Crystals that contain silver: volume per atom and density

The table lists the volume per atom and density of 16 crystals that contain silver, calculated with PBE in the unnamed code. Only the mean atomic mass is not a calculated value. It is derived from the formula.

```
crystal	structure	mean atomic mass (u)	volume per atom (Å³)	density (g/cm³)
K5AgS3	P6/mmm	44	43.1	1.7
KAg	WC type	73	42.8	2.9
RbAgS2	P6/mmm	64	40.3	2.7
NaAg2I3	P-3m1	103	38.9	4.4
RbAg4	P6/mmm	103	35.5	4.8
AgBi2	cubic Laves	175	32.0	9.1
In8Ag5Pb2Sb	P1	125	25.6	8.1
Na2Ag	P6/mmm	51	24.7	3.4
AgCl	Cmcm	72	22.1	5.4
AgRh4	P4/mmm	104	19.5	8.9
AgPd2	I4/mmm	107	19.3	9.2
AgOs2	I4/mmm	163	18.2	14.9
AgW	Pmma	146	16.6	14.6
Ag2Rh	P6_3/mmc	106	16.4	10.7
AgB	WC type	59	12.9	7.6
Be3AgRh4	P-6m2	68	12.4	9.1
```

The volume per atom is largest for K5AgS3 and smallest for Be3AgRh4, with values of 43.1 Å³ and 12.4 Å³. Crystals with a larger volume per atom mostly have a lower density. AgPd2 and AgB break the pattern. AgPd2 has the larger volume per atom, 19.3 Å³ to 12.9 Å³, but its density is higher, 9.2 g/cm³ to 7.6 g/cm³. The higher density of AgPd2 comes from its heavier atoms. Their mean mass is 107 u, compared with 59 u for AgB, and this outweighs the larger volume per atom of AgPd2. Among the 3 crystals that contain rhodium, the volume per atom averages 16.1 Å³. The other crystals average 28.6 Å³. PBE usually gives volumes slightly larger than measured, and so densities slightly too low.